Table of minimum direct gaps for crystals of two elements

For 13 crystals of two elements, this entry gives minimum direct gaps as obtained from HSE06@PBE calculations in GPAW. All structures were first relaxed with rev-vdW-DF2. Only the formula is needed for the mean atomic mass, which is therefore not a result of the calculations.

| crystal | structure | minimum direct gap (eV) | mean atomic mass (u) |
|---|---|---|---|
| LiBr | I4/mmm | 5.99 | 43.42 |
| SiC | zinc blende | 5.75 | 20.05 |
| TlF | P4/nmm | 3.85 | 111.69 |
| TlF | Pbcm | 3.82 | 111.69 |
| ZnO | rock salt | 3.59 | 40.69 |
| PbO | P4/nmm | 3.23 | 111.60 |
| GaN | zinc blende | 2.87 | 41.87 |
| TlI | Cmcm | 2.53 | 165.64 |
| SnO | Cmce | 2.40 | 67.35 |
| Sb2O3 | Pmmn | 2.05 | 58.30 |
| SiC | P6_3/mmc | 1.59 | 20.05 |
| Si2O3 | Cmcm | 1.16 | 20.83 |
| PbS | P6_3mc | 0.65 | 119.63 |

Sorting the table by mean atomic mass does not bring the minimum direct gaps into any clear order. In this set the minimum direct gap is largest for LiBr (5.99 eV) and smallest for PbS (0.65 eV).